The change in volume per atom and distance to the site's neighbours of 11 point defects in crystals that contain lithium were calculated with MACE-MPA-0 in MACE, and the results are collected in the following table.

```json
[
  {"crystal": "Li2NbAsO6", "crystal structure": "R3", "defect": "Sn-doped, cell of 40 atoms", "change in volume (%)": 4.28, "mean distance to neighbours (Å)": 2.0956},
  {"crystal": "LiInO", "crystal structure": "P4/mmm", "defect": "25% Co", "change in volume (%)": 2.43, "mean distance to neighbours (Å)": 2.0409},
  {"crystal": "LiCl", "crystal structure": "R-3m", "defect": "Pb-doped, +1% biaxial strain in the (111) plane, cell of 32 atoms", "change in volume (%)": 2.14, "mean distance to neighbours (Å)": 2.8272},
  {"crystal": "LiBr", "crystal structure": "I4/mmm", "defect": "Te-doped, +2% biaxial strain in the (001) plane, cell of 32 atoms", "change in volume (%)": 1.75, "mean distance to neighbours (Å)": 2.8831},
  {"crystal": "LiZn3", "crystal structure": "P6_3/mmc", "defect": "8.33% Ag", "change in volume (%)": 1.69, "mean distance to neighbours (Å)": 2.7643},
  {"crystal": "LiIn2Ru", "crystal structure": "Heusler", "defect": "Pb-doped, cell of 32 atoms", "change in volume (%)": 0.92, "mean distance to neighbours (Å)": 2.8300},
  {"crystal": "LiRhO2", "crystal structure": "Fd-3m", "defect": "Co-doped, cell of 32 atoms", "change in volume (%)": 0.76, "mean distance to neighbours (Å)": 2.1858},
  {"crystal": "Li3N", "crystal structure": "P6/mmm", "defect": "Mn-doped, +1% biaxial strain in the (0001) plane, cell of 32 atoms", "change in volume (%)": 0.17, "mean distance to neighbours (Å)": 1.8532},
  {"crystal": "Li2Mg", "crystal structure": "Cmcm", "defect": "Pb-doped, cell of 36 atoms", "change in volume (%)": -0.81, "mean distance to neighbours (Å)": 3.1586},
  {"crystal": "LiZnSb", "crystal structure": "P6_3mc", "defect": "25% S", "change in volume (%)": -4.49, "mean distance to neighbours (Å)": 2.9027},
  {"crystal": "LiAlH4", "crystal structure": "Cmm2", "defect": "12.5% O, +0.75% biaxial strain in the (110) plane", "change in volume (%)": -9.23, "mean distance to neighbours (Å)": 1.7870}
]
```

With 3.1586 Å, Pb-doped Li2Mg has the largest distance to the site's neighbours of all entries, whereas the distance to the site's neighbours of LiAlH4 with 12.5% O, 1.7870 Å, is the smallest. Distance to the site's neighbours and change in volume per atom do not appear to be related in any clear way here.